Volume per atom and elastic constant C33 for crystals of space group P3m1 that contain carbon

Calculated values of volume per atom and elastic constant C33 for 15 crystals of space group P3m1 that contain carbon follow. Method: PET-OMAD-S. Program: UPET.

| crystal | volume per atom (Å³) | C33 (GPa) |
|---|---|---|
| TaV2RuCN3 | 9.37 | 720.28 |
| TiMo3CN3 | 9.82 | 676.09 |
| TiTaCN | 10.54 | 583.02 |
| TaNb5CN5 | 10.64 | 428.32 |
| NbSi7C8 | 10.80 | 475.73 |
| Ti8V2C3N3 | 11.18 | 328.04 |
| ZrNbWC3 | 11.22 | 438.99 |
| Hf2NbC2N | 11.57 | 432.03 |
| TiWC | 12.28 | 410.15 |
| NbWCO | 12.54 | 472.01 |
| HfWC | 13.75 | 406.28 |
| ZrWC | 14.05 | 375.02 |
| Zr2Ta2CN | 14.67 | 327.53 |
| Sc2CS | 19.50 | 121.71 |
| GePb2C | 24.60 | 91.82 |

A higher elastic constant C33 mostly goes with a smaller volume per atom in this table. NbWCO has a higher elastic constant C33 than Ti8V2C3N3 (472.01 GPa against 328.04 GPa). Its volume per atom is nevertheless larger: 12.54 Å³ against 11.18 Å³. Of all entries, GePb2C shows the largest volume per atom (24.60 Å³) and TaV2RuCN3 the smallest volume per atom (9.37 Å³). The mean volume per atom is 11.11 Å³ among the 7 crystals that contain nitrogen and 14.84 Å³ among the others.